# Maximum atomic spin moment and formation energy of crystals that contain tungsten

This entry lists 11 crystals that contain tungsten together with their maximum atomic spin moment and formation energy, which I obtained from LDA calculations in VASP. The column with mean atomic mass is taken from the formula, not from any calculation.

```
crystal       structure  mean atomic mass (u)  max. spin moment of an atom (μB)  formation energy (eV/atom)
CoW                R-3m                121.39                              0.00                      0.2508
VWTe2S2            P3m1                 92.35                              0.51                     -0.5891
CrGa4Fe2WGe4      I-42m                 76.41                              1.65                     -0.0562
CrWSiN             Pmm2                 69.48                              0.00                     -0.3934
Ta2VWO8            P2/m                 60.39                              1.42                     -2.7619
Hf2VWO8            Cmmm                 59.98                              1.86                     -3.1370
TaNbVWO8             Pm                 53.05                              1.27                     -2.7532
Sr2CuWO6          Fm-3m                 51.86                              0.62                     -2.6045
Sr4Cr2WMoO12     I4/mmm                 46.31                              2.08                     -2.8835
Nb2VWO8            P2/m                 45.72                              1.19                     -2.7414
TiNbVWO8             Cm                 41.96                              1.25                     -2.7979
```

As a rule, a higher formation energy goes with a smaller maximum atomic spin moment in this table. CrGa4Fe2WGe4 does not fit this: its formation energy is higher than that of Nb2VWO8 (-0.0562 eV/atom against -2.7414 eV/atom), yet its maximum atomic spin moment is larger (1.65 μB against 1.19 μB). For the 7 entries that contain oxygen, the mean maximum atomic spin moment comes to 1.38 μB, compared with 0.54 μB for all others.